# Calculated minimum optical phonon frequency and electronic permittivity of crystals of space group I-4m2

For 8 crystals of space group I-4m2, the minimum optical phonon frequency and electronic permittivity were calculated in the unnamed code with PBEsol, and the table collects the results.

| crystal | min. optical phonon at Γ (cm⁻¹) | electronic relative permittivity |
|---|---|---|
| TiGeO4 | 187.3 | 5.338 |
| Zr2SiGeO8 | 113.2 | 4.354 |
| SiGeSn2O8 | 106.6 | 4.289 |
| TiSnO4 | 101.7 | 5.348 |
| LuScV2O8 | 92.1 | 4.800 |
| Be4CdTe5 | 39.7 | 7.881 |
| MgZn4Te5 | 35.6 | 8.248 |
| ZrTiO4 | -143.8 | 5.579 |

TiGeO4 had the highest minimum optical phonon frequency, 187.3 cm⁻¹, and ZrTiO4 the lowest, -143.8 cm⁻¹. Crystals with a higher electronic permittivity mostly had a lower minimum optical phonon frequency.

TiGeO4 and SiGeSn2O8 went against this. TiGeO4 had the higher electronic permittivity, 5.338 against 4.289, but its minimum optical phonon frequency, 187.3 cm⁻¹, was higher than the 106.6 cm⁻¹ of SiGeSn2O8. Averaged over the 3 crystals that contain germanium, the minimum optical phonon frequency was 135.7 cm⁻¹, compared with 25.1 cm⁻¹ for the others. Imaginary phonon frequencies were written as negative values in the table. Such a value indicated that the structure, in this form, was not stable. These calculations did not show whether all of these crystals can be made, and some exist only on paper.